I ran PBE calculations in Quantum ESPRESSO for 6 crystals of space group Pmn2_1 that contain silicon, and the table gives their density, density of states near the Fermi level and lattice parameter a.

```
crystal,density (g/cm³),DOS within 0.2 eV of the Fermi level (states/eV per atom),a (Å)
ZrTiSi2,4.959,0.299,3.73
TiNiSi2,5.152,0.379,3.81
ZrNiSi2,5.909,0.295,3.88
CoCuSi2,5.926,0.383,3.42
HfPtSi2,11.361,0.302,4.11
Pt2SiGe,12.689,0.248,3.66
```

Of the crystals in the table, HfPtSi2 has the largest lattice parameter a, at 4.11 Å, and CoCuSi2 has the smallest lattice parameter a, at 3.42 Å. The density of states near the Fermi level does not follow the lattice parameter a in any clear way here.

I expect the volumes from PBE to be slightly larger than measured, and the densities therefore slightly too low.